### Effective electron mass and minimum direct gap of crystals of four elements

Calculated values, LDA in CP2K 2026.2: effective electron mass and minimum direct gap for 13 crystals of four elements, one row per crystal. Unlike the other columns, the mean atomic mass is not computed but read off the formula.

| crystal | structure | electron mass (mₑ) | mean atomic mass (u) | minimum direct gap (eV) |
|---|---|---|---|---|
| CsKMgTe2 | P-4m2 | 0.28 | 90.30 | 1.42 |
| Y2ScInN4 | C2/m | 0.37 | 49.20 | 1.34 |
| AlIn2SbP2 | I-4m2 | 0.06 | 73.39 | 0.41 |
| Mg4Pb4SeS7 | Cm | 0.75 | 76.84 | 1.50 |
| Al2GaB3N6 | Amm2 | 0.67 | 20.01 | 2.09 |
| ZrMn2SnO6 | R3 | 0.40 | 41.58 | 1.16 |
| GaInCu2O4 | C2/m | 0.45 | 46.95 | 0.67 |
| Zn4Pb4SeS7 | Cm | 0.43 | 87.11 | 1.65 |
| AlGa2As2P | P3m1 | 0.07 | 57.87 | 1.05 |
| GaAgTeS | I2_12_12_1 | 0.07 | 84.31 | 0.45 |
| YGeSb3Te7 | P3m1 | 0.39 | 118.33 | 0.34 |
| Y2ScAlN4 | Pmm2 | 0.40 | 38.22 | 1.33 |
| Zr2SiGeO8 | I-4 | 1.67 | 34.26 | 4.22 |

- The effective electron mass and the minimum direct gap tend to rise together in this table, although a few rows break the pattern.
- I note GaInCu2O4 as an exception. Against CsKMgTe2, it has the larger effective electron mass (0.45 mₑ against 0.28 mₑ), while its minimum direct gap is smaller (0.67 eV against 1.42 eV).
- Averaged over the 3 crystals that contain oxygen, the effective electron mass is 0.84 mₑ. For the rest it is 0.35 mₑ.